### Computed maximum atomic spin moment, work function and surface energy of selected films with (110) faces

The following values of the maximum atomic spin moment, work function and surface energy refer to 6 films with (110) faces and were obtained from PBE calculations performed with Quantum ESPRESSO 7.5.

| crystal | crystal structure | film | max. spin moment of an atom (μB) | work function (eV) | surface energy (J/m²) |
|---|---|---|---|---|---|
| Mn2ZnAl(110) | P4/mmm | 5.8 Å | 3.3 | 4.30 | 1.71 |
| Co(110) | fcc | 10.0 Å | 1.9 | 4.37 | 2.47 |
| NiCu(110) | C2/m | 7.2 Å | 0.6 | 4.40 | 2.05 |
| Mn2NiAu(110) | P4/mmm | 8.3 Å | 3.8 | 4.44 | 1.32 |
| MnAlAu2(110) | Heusler | 6.8 Å | 4.1 | 4.54 | 0.96 |
| VCo2Si(110) | Heusler | 6.0 Å | 0.4 | 4.59 | 1.87 |

The surface energy ranges from 0.96 J/m² for MnAlAu2(110) to 2.47 J/m² for Co(110). In general, a larger maximum atomic spin moment goes together with a lower surface energy in this set, although the relation is not strict. One departure from this pattern concerns Co(110) and VCo2Si(110). The maximum atomic spin moment of Co(110) is larger (1.9 μB against 0.4 μB), while its surface energy is higher (2.47 J/m² against 1.87 J/m²). Separating the 3 crystals that contain manganese from the others gives mean surface energy values of 1.33 J/m² and 2.13 J/m² respectively.